### Bulk modulus, band gap, longitudinal speed of sound and mean nearest-neighbour distance for a set of crystals that contain tin

The table lists the bulk modulus, band gap, longitudinal speed of sound and mean nearest-neighbour distance of 13 crystals that contain tin, as calculated with r2SCAN in the unnamed code.

| crystal | structure | bulk modulus (GPa) | band gap (eV) | longitudinal speed of sound (km/s) | mean nearest-neighbour distance (Å) |
|---|---|---|---|---|---|
| TiSnO4 | I-4m2 | 187 | 2.77 | 7.10 | 1.986 |
| CaSn2PbO6 | P4/mmm | 171 | 2.45 | 6.37 | 2.182 |
| SnO2 | rutile | 207 | 1.77 | 7.00 | 2.059 |
| CdSnO3 | R32 | 161 | 1.18 | 5.69 | 2.106 |
| MgAg2SnTe3S | Cc | 41 | 0.39 | 3.36 | 2.605 |
| Si4GeSn | P3m1 | 79 | 0.34 | 6.43 | 2.407 |
| SnN3 | R-3m | 113 | 0.00 | 5.53 | 1.677 |
| SiSn | R-3m | 56 | 0.00 | 4.57 | 2.555 |
| V6AlSn | Pm-3 | 169 | 0.00 | 6.08 | 2.378 |
| MgSn2Sb2 | R-3m | 44 | 0.00 | 3.64 | 2.973 |
| Sn4S5 | I4/m | 51 | 0.00 | 4.10 | 2.687 |
| RuSn2 | I4/mcm | 133 | 0.00 | 4.84 | 2.790 |
| Zr5Sn3 | P6_3/mcm | 111 | 0.00 | 5.08 | 2.915 |

The highest longitudinal speed of sound in the table is found for TiSnO4 (7.10 km/s), the lowest for MgAg2SnTe3S (3.36 km/s). A general tendency is observed for the longitudinal speed of sound and the bulk modulus to rise together. One departure is seen for Si4GeSn, whose longitudinal speed of sound of 6.43 km/s is higher than the 5.69 km/s of CdSnO3, while its bulk modulus of 79 GPa is lower than the 161 GPa of CdSnO3. Although the longitudinal speed of sound is almost equal for CaSn2PbO6 (6.37 km/s) and Si4GeSn (6.43 km/s), the bulk modulus differs markedly, being 171 GPa and 79 GPa respectively.